## Table of density, volume per atom and density of states near the Fermi level for crystals of space group P6_3/mmc

The density, volume per atom and density of states near the Fermi level of 13 crystals of space group P6_3/mmc were calculated with PBE. The program was CP2K. The results are in the table. The mean atomic mass does not come from the calculations. It is found from the formula alone.

```
crystal  mean atomic mass (u)  density (g/cm³)  volume per atom (Å³)  DOS within 0.2 eV of the Fermi level (states/eV per atom)
Zr3C2                    59.5              6.2                 16.07                                                       0.22
LaTiGe3                  80.9              6.4                 20.98                                                       0.25
Ti2GaC                   44.4              5.3                 13.79                                                       0.34
NaCuSn                   68.4              5.4                 20.98                                                       0.36
ZrZn3                    71.8              7.2                 16.53                                                       0.43
Al3Ge                    38.4              3.7                 17.34                                                       0.46
ScZn3                    60.3              6.0                 16.66                                                       0.50
Ta3C2                   113.4             14.2                 13.30                                                       0.59
Fe3Ge                    60.0              8.2                 12.22                                                       0.62
CsInCl3                  70.8              3.4                 34.80                                                       0.83
Ta3Sn                   165.4             14.3                 19.22                                                       1.06
Ti3Sn                    65.6              6.0                 18.20                                                       1.11
Pd                      106.4             11.4                 15.53                                                       2.30
```

The density ranges from 3.4 g/cm³ for CsInCl3 to 14.3 g/cm³ for Ta3Sn. Crystals with a higher mean atomic mass mostly have a higher density as well. The trend fails for CsInCl3 and Zr3C2. Their mean atomic mass values are 70.8 u and 59.5 u. Their density values are 3.4 g/cm³ and 6.2 g/cm³. The density of CsInCl3 is lower, although its mean atomic mass is higher. The volume per atom of CsInCl3 is 34.80 Å³, and that of Zr3C2 is 16.07 Å³. Density is mean atomic mass over volume per atom. The larger volume more than makes up for the heavier atoms, so CsInCl3 is the less dense of the two.